The shear modulus, bulk modulus and volume per atom of 9 crystals of space group P6_3/mmc that contain arsenic were calculated with MACE-MPA-0, using MACE, and are collected in the table.

\begin{tabular}{lrrr}
\hline
crystal & shear modulus (GPa) & bulk modulus (GPa) & volume per atom (Å³) \\
\hline
Nb2BAs & 107 & 203.0 & 14.819 \\
Ca3BAsO3 & 40 & 58.9 & 16.840 \\
CsAsO2 & 37 & 69.2 & 17.298 \\
Nb2SiAs & 78 & 151.7 & 17.340 \\
WAs2 & 34 & 118.4 & 18.884 \\
Sr3BAsO3 & 40 & 58.4 & 19.719 \\
Sr4AuPt3As4 & 34 & 71.3 & 24.289 \\
Sr4Au3PtAs4 & 33 & 59.8 & 24.951 \\
LaAs & 17 & 56.8 & 35.442 \\
\hline
\end{tabular}

Where the volume per atom is larger, the shear modulus is mostly lower. Nb2SiAs and Ca3BAsO3 go against this: Nb2SiAs has the larger volume per atom (17.340 Å³ against 16.840 Å³), yet its shear modulus is higher (78 GPa against 40 GPa). The largest volume per atom belongs to LaAs (35.442 Å³) and the smallest to Nb2BAs (14.819 Å³). A similar volume per atom need not mean a similar shear modulus: CsAsO2 and Nb2SiAs have volumes per atom of 17.298 Å³ and 17.340 Å³ but shear moduli of 37 GPa and 78 GPa.

Not every crystal here need be one that can be made, since some exist only on paper, and the calculations do not settle this.